### Computed shear modulus and bulk modulus for a set of crystals that contain antimony

The following table lists 8 crystals that contain antimony together with their shear modulus and bulk modulus, values that were obtained from SevenNet-0 calculations carried out in SevenNet.

| crystal | structure | shear modulus (GPa) | bulk modulus (GPa) |
|---|---|---|---|
| ZrHf2Ta3Sb2 | Pm | 42.2 | 145 |
| AlGa7SbP7 | Cm | 29.3 | 71 |
| Al2B3Sb5 | Imm2 | 27.8 | 78 |
| GaInSb2 | F-43m | 12.8 | 36 |
| Sr2Ca2Sb2O | Imm2 | 16.2 | 38 |
| KNaNbSbO6 | F-43m | 100.1 | 161 |
| Na2NbSbO6 | R-3 | 71.3 | 133 |
| Al5Ga3SbP7 | Cm | 31.1 | 76 |

The highest shear modulus in the table is found for KNaNbSbO6, namely 100.1 GPa, and the lowest for GaInSb2, namely 12.8 GPa. Looking across the table, the bulk modulus is mostly higher where the shear modulus is higher, even if this does not hold for every pair of crystals. AlGa7SbP7 runs against this tendency: its shear modulus of 29.3 GPa is higher than that of Al2B3Sb5 (27.8 GPa), yet its bulk modulus, 71 GPa, is lower than the 78 GPa found for Al2B3Sb5. The 3 crystals that contain oxygen have a mean shear modulus of 62.5 GPa, while the remaining ones have a mean of 28.6 GPa.